Calculated minimum direct gaps of 9 crystals of three elements. Method B3PW91, program PySCF 2.15.1. The structures used had been relaxed with PBE. Mean atomic mass: from the formula, not from the calculations.

| crystal | structure | minimum direct gap (eV) | mean atomic mass (u) |
|---|---|---|---|
| Cd2HgTe3 | Imm2 | 0.92 | 134.7 |
| Ga2AsP | P-4m2 | 1.88 | 61.3 |
| Si6GeSn | R3m | 1.23 | 45.0 |
| Si6SnPb | P-42m | 0.75 | 61.8 |
| HgCdSe2 | R3m | 0.52 | 117.7 |
| SiGe2Sn | I-42d | 1.12 | 73.0 |
| Si6GeSn | P-42m | 1.17 | 45.0 |
| Cd2HgSe3 | Imm2 | 0.94 | 110.4 |
| SnPbTe2 | R-3m | 0.88 | 145.3 |

Where minimum direct gap is larger, mean atomic mass is mostly lower. Cd2HgTe3 and Si6SnPb go against this. Cd2HgTe3 has the larger minimum direct gap (0.92 eV against 0.75 eV) but a higher mean atomic mass (134.7 u against 61.8 u). Minimum direct gap ranges from 0.52 eV for HgCdSe2 to 1.88 eV for Ga2AsP. For the 3 crystals that contain cadmium, the mean minimum direct gap is 0.79 eV, compared with 1.17 eV for the rest.